# Worked example: electron affinity, surface energy and minimum direct gap of films with (010) faces that contain oxygen

We start with a table of 9 films with (010) faces that contain oxygen. Its columns show the electron affinity, surface energy and minimum direct gap, each calculated with CP2K at the PBEsol level.

| crystal | crystal structure | film | electron affinity (eV) | surface energy (J/m²) | minimum direct gap (eV) |
|---|---|---|---|---|---|
| ZrHfO4(010) | Pc | 15.7 Å | 3.72 | 1.58 | 3.690 |
| LaTaO4(010) | Cmc2_1 | 7.3 Å | 3.13 | 0.73 | 3.564 |
| CdPbO2(010) | P2_1/m | 8.0 Å | 3.06 | 0.47 | 2.125 |
| HfWN2O2(010) | Pc | 10.1 Å | 5.29 | 0.68 | 2.182 |
| AlHO2(010) | Pnma | 4.3 Å | 4.60 | 1.80 | 3.882 |
| SnSiO4(010) | Cmmm | 9.7 Å | 5.95 | 1.31 | 1.263 |
| HfSnO4(010) | P2_1/m | 5.2 Å | 4.85 | 1.78 | 1.591 |
| HfSiO4(010) | Cmmm | 6.5 Å | 5.51 | 1.22 | 2.099 |
| V2CdO6(010) | C2/m | 3.6 Å | 4.92 | 0.46 | 2.529 |

The highest surface energy in this table is that of AlHO2(010), 1.80 J/m², while the lowest is that of V2CdO6(010), 0.46 J/m². Sorting the table by minimum direct gap does not put the surface energy into any recognisable order. CdPbO2(010) and HfSiO4(010) have nearly the same minimum direct gap (2.125 eV and 2.099 eV), but their surface energy differs clearly: 0.47 J/m² against 1.22 J/m².